Calculated bulk modulus, shear modulus, Debye temperature and density for crystals that contain cobalt

For 6 crystals that contain cobalt I calculated the bulk modulus, shear modulus, Debye temperature and density with PET-OMat-S, using UPET, and collected the results in the table below.

| crystal | structure | bulk modulus (GPa) | shear modulus (GPa) | elastic Debye temperature (K) | density (g/cm³) |
|---|---|---|---|---|---|
| Na3In2CoO6 | C2/m | 90.3 | 59.92 | 486.63 | 5.28 |
| Co2Ni3Si10 | R-3m | 150.1 | 48.79 | 449.70 | 4.89 |
| AlCo5Si4 | P4/mmm | 190.4 | 49.57 | 415.57 | 6.56 |
| Co2NiRuSi8 | Cmmm | 159.9 | 43.81 | 412.01 | 5.11 |
| MnFe2CoNi6Pd6 | I4mm | 126.0 | 73.62 | 386.76 | 9.79 |
| Nb4Co4NiRu | P4/mmm | 188.4 | 51.40 | 331.89 | 8.99 |

The highest density in the table belongs to MnFe2CoNi6Pd6 (9.79 g/cm³). The lowest belongs to Co2Ni3Si10 (4.89 g/cm³). There is a general tendency for the shear modulus to be higher when the density is higher, but it is a tendency, not a strict rule. For AlCo5Si4 and Na3In2CoO6, the density is 6.56 g/cm³ and 5.28 g/cm³, and the shear modulus is 49.57 GPa and 59.92 GPa. Here the crystal with the higher density has the lower shear modulus, against the tendency. The 3 crystals that contain silicon have a mean density of 5.52 g/cm³, and the rest have a mean of 8.02 g/cm³.